Listed here are 6 crystals of space group Imm2 with their minimum direct gap and density, calculated with PBEsol in VASP.

```json
[
  {"crystal": "BaSrZnO3", "minimum direct gap (eV)": 0.959, "density (g/cm³)": 5.780},
  {"crystal": "BaZrAl2O6", "minimum direct gap (eV)": 3.257, "density (g/cm³)": 5.760},
  {"crystal": "Al2Ga3Sb3As2", "minimum direct gap (eV)": 0.252, "density (g/cm³)": 4.905},
  {"crystal": "SrCaTi2O6", "minimum direct gap (eV)": 2.267, "density (g/cm³)": 4.622},
  {"crystal": "Mg2CdSnO4", "minimum direct gap (eV)": 1.705, "density (g/cm³)": 4.458},
  {"crystal": "Al5B2P7", "minimum direct gap (eV)": 0.783, "density (g/cm³)": 2.515}
]
```

The minimum direct gap and the density show no clear relation in this table. Of all entries, BaSrZnO3 has the highest density (5.780 g/cm³). Al5B2P7 has the lowest (2.515 g/cm³). These calculations do not show whether all of these crystals can be made. Some exist only on paper.